Table of minimum direct gaps for crystals of two elements

For 7 crystals of two elements I calculated the minimum direct gaps with PBE0@PBE, running the calculations in GPAW. The results are in the table that follows. The crystal structures used here had already been relaxed with PBE+D3(BJ). I did not calculate the mean atomic mass. It comes directly from the chemical formula.

```
crystal        mean atomic mass (u)  minimum direct gap (eV)
AsF5 (I4/m)                    28.3                     6.94
CdCl2 (P-4m2)                  61.1                     5.01
CdCl2 (R-3m)                   61.1                     5.68
HfCl4 (P2/c)                   64.1                     6.25
PtO2 (P6_3mc)                  75.7                     4.22
InTe (P-6m2)                  121.2                     1.35
BaI2 (Pnma)                   130.4                     4.94
```

As a tendency, the mean atomic mass falls as the minimum direct gap rises in this table. The tendency does not hold for HfCl4 and CdCl2 (P-4m2). The minimum direct gap of HfCl4 is 6.25 eV and that of CdCl2 (P-4m2) is 5.01 eV, but the mean atomic mass of HfCl4, 64.1 u, is higher than the 61.1 u of CdCl2 (P-4m2). In minimum direct gap, CdCl2 (P-4m2) and BaI2 are nearly twins (5.01 eV and 4.94 eV). In mean atomic mass they are not, with 61.1 u for CdCl2 (P-4m2) and 130.4 u for BaI2. The largest minimum direct gap in the table belongs to AsF5, at 6.94 eV, and the smallest to InTe, at 1.35 eV.